Longitudinal speed of sound and volume per atom of crystals of space group Fm-3m: calculated values

The following table presents the longitudinal speed of sound and volume per atom of 17 crystals of space group Fm-3m, as calculated with PBE using VASP 6.6.1. Of the quantities listed, the mean atomic mass alone is taken from the formula and not from the calculations.

```
crystal     longitudinal speed of sound (km/s)  volume per atom (Å³)  mean atomic mass (u)
Cs2TaCl6                                  2.00                 33.26                    73
Sr2HfPbO6                                 5.60                 14.87                    66
K2MgZnF6                                  5.86                 13.67                    28
Cs2GaAgF6                                 3.25                 18.05                    56
Cs2NiF6                                   2.54                 20.80                    49
Ca6Ge2SO                                  5.59                 24.89                    43
KLaHf2O6                                  6.32                 14.07                    63
Mn3Al                                     6.42                 11.65                    48
Cs2AgAsCl6                                3.18                 29.46                    66
K2NaYF6                                   4.56                 17.53                    30
K2ReI6                                    1.79                 42.37                   114
Cs2AlAgBr6                                2.59                 32.66                    88
PrCd3                                     2.89                 24.94                   120
K2AlAgCl6                                 3.89                 26.04                    43
BaTi2PbO6                                 6.55                 12.81                    54
Li6CdCl8                                  4.33                 19.07                    29
Ca6SnPbO2                                 5.10                 23.00                    60
```

Of all the entries, BaTi2PbO6 shows the highest longitudinal speed of sound (6.55 km/s), while K2ReI6 shows the lowest longitudinal speed of sound (1.79 km/s). A larger volume per atom is, for the most part, accompanied by a lower longitudinal speed of sound. Ca6Ge2SO and Cs2GaAgF6 do not follow the tendency. The volume per atom is 24.89 Å³ for Ca6Ge2SO and 18.05 Å³ for Cs2GaAgF6, so larger for Ca6Ge2SO, while the longitudinal speed of sound of Ca6Ge2SO (5.59 km/s) is higher than that of Cs2GaAgF6 (3.25 km/s). A further exception is found for K2AlAgCl6 and Cs2NiF6: K2AlAgCl6 has the larger volume per atom of the two (26.04 Å³ against 20.80 Å³), yet its longitudinal speed of sound of 3.89 km/s is higher than that of Cs2NiF6 (2.54 km/s). A comparison of averages gives a mean longitudinal speed of sound of 5.83 km/s for the 5 crystals that contain oxygen, against 3.61 km/s for all other entries. The crystals Ca6Ge2SO and PrCd3 are almost equal in volume per atom (24.89 Å³ and 24.94 Å³) but distinctly different in longitudinal speed of sound (5.59 km/s and 2.89 km/s).